# Formation energy and maximum atomic spin moment for crystals that contain chromium: calculated values

Listed below are 8 crystals that contain chromium with their formation energy and maximum atomic spin moment. All values were calculated with PBEsol in VASP 6.6.1.

| crystal | structure | formation energy (eV/atom) | max. spin moment of an atom (μB) |
|---|---|---|---|
| Zr2Ti2CrN5 | Immm | −1.61 | 2.5 |
| CrBiO3 | R32 | −1.47 | 2.8 |
| CrCoPt2O4 | P-1 | −1.16 | 2.6 |
| CeCrAsS | P4/nmm | −0.96 | 2.9 |
| Cr2GaAs | P2_1 | −0.05 | 1.2 |
| NbCr5C6 | Pmmm | 0.01 | 1.2 |
| CrSb | NiAs type | 0.15 | 2.6 |
| ZnCrFeHg | P4mm | 0.39 | 3.0 |

The formation energy is highest for ZnCrFeHg (0.39 eV/atom) and lowest for Zr2Ti2CrN5 (−1.61 eV/atom). Within this table, the maximum atomic spin moment gives no clear indication of the formation energy.